### Results for crystals of space group P3m1 that contain carbon: calculated formation energies

Calculations with PBEsol in Quantum ESPRESSO provided the formation energies of 11 crystals of space group P3m1 that contain carbon, which are presented in the following table. The mean atomic mass requires no calculation of the kind reported here, since it is fixed by the chemical formula.

| crystal | formation energy (eV/atom) | mean atomic mass (u) |
|---|---|---|
| Ta2Si6Ge7C | 0.48 | 65.68 |
| Zr2NbCN2 | −1.48 | 52.56 |
| Cr2Mo4CN5 | −0.55 | 47.49 |
| HfSi2SnC2 | 0.41 | 62.90 |
| SiSn3C4 | 0.77 | 54.03 |
| SiGe2Sn3C2 | 0.49 | 69.19 |
| HfNbAlC | −0.67 | 77.60 |
| V3RuCN3 | −0.76 | 38.49 |
| Ti2NbCN2 | −1.46 | 38.11 |
| Zr4Nb2C3N3 | −1.32 | 52.40 |
| Hf2NbCN2 | −1.50 | 81.65 |

Within this set, the formation energy offers no reliable guide to the mean atomic mass.